The values in this table were calculated, not taken from elsewhere: formation energy and elastic constant C13 for 10 crystals of space group R3m that contain phosphorus, from PBEsol runs in the unnamed code.

```
crystal       formation energy (eV/atom)  C13 (GPa)
Cu3AgGe4P4S4                     -0.2105       52.7
ZnAlPSe                          -0.6177       42.5
Al2AsP                           -0.5014       42.2
Al7Sb2As2P3                      -0.3519       37.8
Al5SbAs3P                        -0.3670       37.0
Al2SbP                           -0.2681       35.6
Ga5SbAsP3                        -0.2823       35.4
Al2BiP                           -0.1124       31.3
In7Sb2As4P                       -0.1317       30.8
In2SbP                           -0.0847       30.4
```

There was a general tendency for a higher formation energy to go with a lower elastic constant C13. Cu3AgGe4P4S4 and Al5SbAs3P did not fit this. The formation energy of Cu3AgGe4P4S4 was higher (-0.2105 eV/atom against -0.3670 eV/atom), but its elastic constant C13 was higher, 52.7 GPa against 37.0 GPa. Of all the crystals in the table, Cu3AgGe4P4S4 came out with the highest elastic constant C13, 52.7 GPa, while In2SbP came out with the lowest elastic constant C13, 30.4 GPa.